# Crystals of four elements: calculated cohesive energies

The following table summarizes calculated cohesive energies for 8 crystals of four elements. The calculations employed RPA@HF as implemented in VASP. Prior to these calculations, all structures had been relaxed using r2SCAN. The mean atomic mass requires no calculation and is obtained from the chemical formula.

<table>
<tr><th>crystal</th><th>structure</th><th>cohesive energy (eV/atom)</th><th>mean atomic mass (u)</th></tr>
<tr><td>Li3Al2GaO6</td><td>Cm</td><td>4.8</td><td>20.0</td></tr>
<tr><td>CuCSN</td><td>R3m</td><td>4.1</td><td>30.4</td></tr>
<tr><td>Be2GaCuS4</td><td>I-42m</td><td>3.9</td><td>34.9</td></tr>
<tr><td>AlInBP3</td><td>Cm</td><td>3.7</td><td>40.9</td></tr>
<tr><td>AgCSN</td><td>R3m</td><td>3.9</td><td>41.5</td></tr>
<tr><td>AlPSe2S2</td><td>C2</td><td>3.2</td><td>46.7</td></tr>
<tr><td>BaBiAsO6</td><td>P312</td><td>3.8</td><td>57.5</td></tr>
<tr><td>InPSe2S2</td><td>C2</td><td>2.9</td><td>61.3</td></tr>
</table>

The cohesive energy ranges from 2.9 eV/atom for InPSe2S2 to 4.8 eV/atom for Li3Al2GaO6. Crystals with a higher cohesive energy tend to have a lower mean atomic mass. This tendency is not without exceptions. Although AgCSN has the higher cohesive energy (3.9 eV/atom against 3.7 eV/atom for AlInBP3), its mean atomic mass of 41.5 u is higher than that of AlInBP3, 40.9 u.